## Calculated band gap and formation energy of crystals that contain silicon

Calculations with BLYP in VASP supply the band gap and formation energy of the 10 crystals that contain silicon shown below.

| crystal | structure | band gap (eV) | formation energy (eV/atom) |
|---|---|---|---|
| CoNi3Si4 | R3 | 0.0 | -0.160 |
| TiTaSi | P-62m | 0.0 | -0.450 |
| TiNbSi | P-62m | 0.0 | -0.518 |
| Ti3TaSi2Ge2 | Pmmm | 0.0 | -0.201 |
| ZrTiSi | P-62m | 0.0 | -0.653 |
| HfTiSi | P-62m | 0.0 | -0.598 |
| TiTa2Si2 | P4/mbm | 0.0 | -0.456 |
| SiGe | P3m1 | 0.3 | 0.032 |
| Si7Sn | P-43m | 0.4 | 0.096 |
| SiO2 | rutile | 4.8 | -2.570 |

The values of the band gap and those of the formation energy vary independently of one another, as far as this table shows. The highest formation energy in the table belongs to Si7Sn (0.096 eV/atom). The lowest is that of SiO2 (-2.570 eV/atom).